**Calculated band gap, Poisson's ratio and Young's modulus of crystals that contain selenium**

The band gap, Poisson's ratio and Young's modulus below were calculated for 9 crystals that contain selenium with PBEsol, using VASP.

| crystal | structure | band gap (eV) | Poisson's ratio | Young's modulus (GPa) |
|---|---|---|---|---|
| LiGaSe2 | I-42d | 2.1 | 0.31 | 44.47 |
| SrCa3Se4 | Pm-3m | 1.9 | 0.23 | 80.83 |
| MgZn2Se3 | P3m1 | 1.4 | 0.33 | 58.90 |
| MgCd3SeS3 | R3m | 1.3 | 0.37 | 46.03 |
| Ba2Bi2Se3O2 | C2/m | 1.3 | 0.27 | 58.73 |
| OsSnSe | Pmn2_1 | 0.6 | 0.24 | 220.82 |
| Cd5Se4S | R3m | 0.5 | 0.37 | 43.09 |
| MgZn3Te2Se2 | P3m1 | 0.4 | 0.33 | 53.24 |
| Sn4TeSe3 | Cmmm | 0.0 | 0.27 | 74.65 |

No clear link between band gap and Poisson's ratio appears here. Band gap ranges from 0.0 eV for Sn4TeSe3 to 2.1 eV for LiGaSe2.

Measured band gaps are usually larger than those from PBEsol.